Elastic constant C11, elastic constant C44 and shear modulus of crystals of two elements

Calculated elastic constant C11, elastic constant C44 and shear modulus for 7 crystals of two elements. Method: PBE+U. Code: VASP 6.6.1.

| crystal | C11 (GPa) | C44 (GPa) | shear modulus (GPa) |
|---|---|---|---|
| CuBr (zinc blende) | 44.92 | 17.3 | 11.6 |
| Cu2O (Pn-3m) | 104.92 | 9.3 | 7.8 |
| CuCl (zinc blende) | 50.18 | 18.6 | 12.2 |
| Cu2S (Pn-3m) | 56.95 | 5.5 | 3.3 |
| CuI (zinc blende) | 42.38 | 17.8 | 12.6 |
| CdSe (zinc blende) | 56.87 | 21.8 | 15.1 |
| HgSe (zinc blende) | 52.11 | 21.2 | 13.8 |

The elastic constant C44 of CdSe is the highest here, 21.8 GPa. That of Cu2S is the lowest, 5.5 GPa. Elastic constant C44 and shear modulus tend to rise together here. There are exceptions.

One case that does not fit: CuCl against CuI. The elastic constant C44 of CuCl is higher (18.6 GPa against 17.8 GPa). Its shear modulus is lower (12.2 GPa against 12.6 GPa). One element changes down a group: CuCl 18.6 GPa, CuBr 17.3 GPa, CuI 17.8 GPa. Elastic constant C44 does not rise or fall steadily.